This table contains 8 crystals that contain strontium. For each, the band gap, density of states near the Fermi level, volume per atom and formation energy were calculated with TPSS in VASP. Some of these crystals exist only on paper. Calculations like these do not show which of them can be made.

| crystal | band gap (eV) | DOS within 0.2 eV of the Fermi level (states/eV per atom) | volume per atom (Å³) | formation energy (eV/atom) |
|---|---|---|---|---|
| SrGa2 (P6/mmm) | 0.00 | 0.4 | 25.730 | -0.52 |
| Sr3GaO (Pm-3m) | 0.00 | 1.0 | 27.207 | -1.26 |
| Sr2PdSe3 (Immm) | 0.00 | 0.4 | 27.372 | -1.43 |
| Sr2PdS3 (Immm) | 0.00 | 0.3 | 24.112 | -1.51 |
| SrRuO3 (cubic perovskite) | 0.00 | 0.3 | 12.461 | -1.81 |
| Sr2TiIrO6 (P4/mmm) | 0.00 | 0.4 | 12.311 | -2.43 |
| Sr2TiRuO6 (P4/mmm) | 0.00 | 0.4 | 12.162 | -2.54 |
| Sr2TiNbO6 (P4/mmm) | 0.00 | 0.2 | 12.735 | -3.08 |

Of all entries, Sr2PdSe3 has the largest volume per atom (27.372 Å³) and Sr2TiRuO6 the smallest volume per atom (12.162 Å³). As a tendency, the crystals with the higher formation energies also have the larger volumes per atom. The tendency does not hold for SrGa2 compared with Sr2PdSe3. Although the formation energy of SrGa2 is higher, at -0.52 eV/atom against -1.43 eV/atom, its volume per atom of 25.730 Å³ is smaller than the 27.372 Å³ of Sr2PdSe3.